The following table holds outward shift of the neighbours and maximum gap near the Fermi level of 10 point defects in crystals that contain zinc, as computed with PBE in VASP 6.6.1.

| crystal | crystal structure | defect | mean outward shift of neighbours (Å) | max. gap near the Fermi level (eV) |
|---|---|---|---|---|
| Zn2CdTe3 | Cm | Cd vacancy (site 2 of 2), cell of 35 atoms | -0.3 | 0.863 |
| MgZn2CdS4 | P3m1 | Zn-on-Cd antisite, cell of 32 atoms | -0.2 | 1.850 |
| Zn5CdO6 | Pmm2 | O vacancy (site 1 of 4), cell of 23 atoms | -0.2 | 0.716 |
| ZnCdTe2 | R3m | Zn vacancy, cell of 27 atoms | -0.1 | 0.896 |
| Mg2ZnCdO4 | Pm | O vacancy (next to 1 Cd, 1 Mg and 2 Zn), cell of 31 atoms | -0.1 | 1.666 |
| Mg2ZnO3 | P-3m1 | Mg-on-Zn antisite, cell of 24 atoms | 0.0 | 3.101 |
| ZnGeN2 | R-3m | Ge-on-Zn antisite, cell of 28 atoms | 0.0 | 0.405 |
| Zn4S3O | P-43m | O vacancy, cell of 31 atoms | 0.0 | 1.884 |
| MgZnGa4O8 | F-43m | Zn-on-Ga antisite, cell of 28 atoms | 0.1 | 2.097 |
| Mg2Zn3CdO6 | Cm | Cd-on-Mg antisite (site 1 of 2), cell of 24 atoms | 0.2 | 0.640 |

The outward shift of the neighbours and the maximum gap near the Fermi level vary here without any clear connection. Averaged over the 5 crystals that contain magnesium, the maximum gap near the Fermi level is 1.871 eV, against 0.953 eV for the rest. The maximum gap near the Fermi level is largest for the Mg-on-Zn antisite in Mg2ZnO3 (3.101 eV) and smallest for the Ge-on-Zn antisite in ZnGeN2 (0.405 eV).